Results for films that contain gallium: electron affinity, ionisation energy and minimum direct gap

The table lists the electron affinity, ionisation energy and minimum direct gap of 9 films that contain gallium, calculated with PBE in GPAW 26.7.0. Prior to these calculations, the structures were relaxed with PBEsol.

| crystal | crystal structure | film | electron affinity (eV) | ionisation energy (eV) | minimum direct gap (eV) |
|---|---|---|---|---|---|
| GaPO4(110) | C222_1 | 9.9 Å | 3.9 | 7.9 | 4.0 |
| Al3GaO6(11-20) | R-3 | 9.7 Å | 4.2 | 7.4 | 3.2 |
| GaHO2(010) | Pnma | 6.0 Å | 4.4 | 7.4 | 3.0 |
| GaAlAs2(010) | Cm | 4.0 Å | 3.5 | 5.3 | 2.0 |
| GaInS3(10-10) | R32 | 5.5 Å | 4.4 | 6.4 | 2.0 |
| Al2GaAsP2(010) | Imm2 | 11.7 Å | 4.3 | 5.3 | 1.6 |
| GaInSbAs(11-20) | R3m | 4.3 Å | 3.5 | 4.9 | 1.6 |
| GaAlN2(110) | – | 10 Å, Al at the surface | 3.6 | 4.4 | 1.4 |
| GaIn2P3(100) | I-4m2 | 8.1 Å | 3.9 | 5.1 | 1.4 |

Crystals with a larger minimum direct gap generally had a higher ionisation energy, although the trend was not strict. An exception was GaInSbAs(11-20), whose minimum direct gap of 1.6 eV exceeded the 1.4 eV of GaIn2P3(100), while its ionisation energy of 4.9 eV was lower than the 5.1 eV of GaIn2P3(100). The 3 crystals that contain oxygen had a mean minimum direct gap of 3.4 eV, compared with 1.7 eV for the remainder.